Calculations with PET-OMAD-S in UPET 0.3.1 were carried out for 9 crystals that contain titanium, and the resulting mean nearest-neighbour distance and density are tabulated below. The mean atomic mass column follows directly from the formula, not from the calculations.

| crystal | structure | mean nearest-neighbour distance (Å) | mean atomic mass (u) | density (g/cm³) |
|---|---|---|---|---|
| HfTiO4 | Pmn2_1 | 1.88 | 48 | 4.35 |
| TiTa3NbC5 | Imm2 | 2.19 | 74 | 11.48 |
| Ti3VSi4 | Pm | 2.45 | 38 | 4.53 |
| Ti2GaSeS2 | C2 | 2.47 | 51 | 5.30 |
| Zr2TiPdSi4 | Pm | 2.51 | 56 | 5.82 |
| Ti2NbRu3 | P4/mmm | 2.65 | 82 | 9.36 |
| TiAl | WC type | 2.81 | 37 | 3.88 |
| Ti3Sn | Cmcm | 2.87 | 66 | 6.28 |
| HfTi | R-3m | 2.99 | 113 | 9.77 |

TiTa3NbC5 has the highest density of the table, 11.48 g/cm³, and TiAl the lowest, 3.88 g/cm³. Crystals with a higher mean atomic mass tend to have a higher density as well. This does not hold for HfTiO4 and Ti3VSi4. The mean atomic mass of HfTiO4 is higher, 48 u against 38 u, while its density is lower, 4.35 g/cm³ against 4.53 g/cm³. HfTiO4 is less dense than Ti3VSi4 even though its atoms are heavier. This is explained by the volume per atom, which is 18.5 Å³ for HfTiO4 and 14.1 Å³ for Ti3VSi4.